# Crystals that contain sulfur: formation energy and volume per atom

We start with a table of 11 crystals that contain sulfur. Its columns show the formation energy and volume per atom, each calculated with the unnamed code at the rVV10 level.

```
crystal	structure	formation energy (eV/atom)	volume per atom (Å³)
SnTeS	P3m1	-0.221	28.00
HfWTe2S2	P3m1	-0.659	24.16
TaWSeS3	P3m1	-0.898	20.02
PTeS2	P1	-0.101	29.14
ZrWTe2S2	P3m1	-0.687	24.52
AlGa2Ag3Se3S3	Cm	-0.282	23.46
NbWTe2S2	P3m1	-0.541	23.28
BePbS2	P-6m2	-0.592	25.25
H3C4S	P2_1/c	-0.024	11.42
TiWTe2S2	P3m1	-0.646	23.01
Ta2Sn2TeSeS6	P3m1	-0.621	23.38
```

In this table, the formation energy and the volume per atom show no clear relation to each other.

These results do not show whether each crystal can be made in practice, and some of them are known only on paper.